Bulk moduli of crystals of two elements

This table covers bulk moduli for 14 crystals of two elements. The numbers come from calculations. They were run in the unnamed code with PBEsol. One column is not computed: the mean atomic mass. It is taken from the formula.

```
crystal     structure  bulk modulus (GPa)  mean atomic mass (u)
K2Te     antifluorite                  14                  68.6
SnS              Cmcm                  41                  75.4
SnGe3          I4/mmm                  67                  84.1
SiGe           P6_3mc                  81                  50.4
TiAl3           Pm-3m                 112                  32.2
HoRh        CsCl type                 114                 133.9
ZrSi2            Cmcm                 133                  49.1
FeGe2          I4/mcm                 148                  67.0
Cu3Ge        P6_3/mmc                 149                  65.8
CuAu3          I4/mmm                 173                 163.6
Nb3Si           Pm-3n                 195                  76.7
CrC             Fm-3m                 254                  32.0
MoIr3        P6_3/mmc                 372                 168.2
MoN2           P4/mbm                 372                  41.3
```

Compare SnS with Nb3Si. The mean atomic mass is almost equal, 75.4 u against 76.7 u. The bulk modulus is not: 41 GPa against 195 GPa. The mean atomic mass and the bulk modulus show no clear relation in this table.